**Results for effective electron mass and lattice parameter a of crystals of space group I-42d that contain tellurium**

For 6 crystals of space group I-42d that contain tellurium, the effective electron mass and lattice parameter a were calculated with LDA using GPAW, and the values are given below. It should be kept in mind that the mean atomic mass is given by the formula alone.

| crystal | electron mass (mₑ) | a (Å) | mean atomic mass (u) |
|---|---|---|---|
| NaGaTe2 | 0.176 | 7.0651 | 87 |
| GaCuTe2 | 0.043 | 5.9138 | 97 |
| LiGaTe2 | 0.468 | 6.2191 | 83 |
| LiInTe2 | 0.187 | 6.3213 | 94 |
| LiAlTe2 | 0.373 | 6.2479 | 72 |
| YAgTe2 | 0.981 | 6.4007 | 113 |

Of all entries, NaGaTe2 has the largest lattice parameter a, at 7.0651 Å, while GaCuTe2 has the smallest, at 5.9138 Å. No consistent trend of the effective electron mass with the lattice parameter a could be identified in the table.